## Results: lattice parameter a and formation energy of crystals of space group P4/mmm that contain silver

For 6 crystals of space group P4/mmm that contain silver, the lattice parameter a and formation energy were computed with WC using GPAW, and the results are collected in the following table.

| crystal | a (Å) | formation energy (eV/atom) |
|---|---|---|
| CuAg | 2.78 | 0.09 |
| AgRu | 2.63 | 0.65 |
| AgPt | 2.76 | 0.05 |
| Zr2NiAg | 2.99 | -0.21 |
| NiAg | 2.70 | 0.28 |
| CoAg | 2.65 | 0.47 |

In general, the formation energy is lower where the lattice parameter a is larger. Compare CuAg and AgPt: the lattice parameter a is larger for CuAg (2.78 Å against 2.76 Å), whereas the formation energy of CuAg is higher (0.09 eV/atom against 0.05 eV/atom). This does not follow the tendency. Of the crystals listed, Zr2NiAg has the largest lattice parameter a, 2.99 Å, and AgRu has the smallest lattice parameter a, 2.63 Å.